## Distance to the site's neighbours, substitution energy and change in volume per atom computed for gallium-doped crystals that contain carbon

The table listed the distance to the site's neighbours, substitution energy and change in volume per atom of 16 gallium-doped crystals that contain carbon, calculated with PBEsol in GPAW.

| crystal | crystal structure | defect | mean distance to neighbours (Å) | substitution energy (eV) | change in volume (%) |
|---|---|---|---|---|---|
| SiC | zinc blende | Ga-doped, cell of 54 atoms | 2.01 | 2.75 | 0.825 |
| TiSiC2 | P6_3mc | Ga-doped, cell of 32 atoms | 2.05 | 2.19 | 0.811 |
| MoSi4C5 | P3m1 | Ga-doped, cell of 40 atoms | 2.04 | 1.40 | 1.066 |
| GeC | P3m1 | Ga-doped, cell of 30 atoms | 2.04 | 1.10 | 0.467 |
| SnGeSiC | R3m | Ga-doped, cell of 28 atoms | 2.02 | 0.58 | 0.378 |
| Si7Ge6C | R3 | Ga-doped, cell of 28 atoms | 2.42 | 0.51 | 0.452 |
| SiGe2C | P-4m2 | Ga-doped, cell of 32 atoms | 2.37 | 0.43 | 0.191 |
| SnC | zinc blende | Ga-doped, cell of 32 atoms | 2.09 | 0.25 | −1.228 |
| Si2Ge3C | P3m1 | Ga-doped, cell of 24 atoms | 2.38 | 0.19 | 0.239 |
| Si4Ge3C | R3m | Ga-doped, +3% biaxial strain in the (111) plane, cell of 32 atoms | 2.15 | 0.17 | 0.506 |
| V2AlC | P6_3/mmc | Ga-doped, cell of 32 atoms | 2.79 | −0.06 | −0.066 |
| Si4GeC3 | Pmm2 | Ga-doped, cell of 32 atoms | 2.06 | −0.37 | 0.829 |
| Ge4SnC | P3m1 | Ga-doped, cell of 24 atoms | 2.42 | −0.64 | −2.591 |
| Si3Ge2SnC2 | R3m | Ga-doped, cell of 32 atoms | 2.09 | −0.78 | −1.845 |
| Si3Ge4C | R3m | Ga-doped, cell of 32 atoms | 2.40 | −0.79 | 0.359 |
| Ge5C | I-4m2 | Ga-doped, cell of 30 atoms | 2.54 | −3.05 | 3.627 |

No crystal in the table exceeded Ga-doped V2AlC in distance to the site's neighbours, which came to 2.79 Å, and none fell below Ga-doped SiC, at 2.01 Å. The table showed a tendency for crystals of higher substitution energy to have a smaller distance to the site's neighbours. An exception was Ga-doped Si7Ge6C: its substitution energy of 0.51 eV was higher than the −0.37 eV of Ga-doped Si4GeC3, yet its distance to the site's neighbours, 2.42 Å, was larger than that of Ga-doped Si4GeC3, 2.06 Å. Ga-doped V2AlC and Ga-doped Si3Ge4C likewise did not follow the tendency: with −0.06 eV against −0.79 eV, Ga-doped V2AlC had the higher substitution energy, while its distance to the site's neighbours was larger, at 2.79 Å against 2.40 Å for Ga-doped Si3Ge4C. Only neutral defects were considered, and the energies assumed exchange of atoms with the pure elements.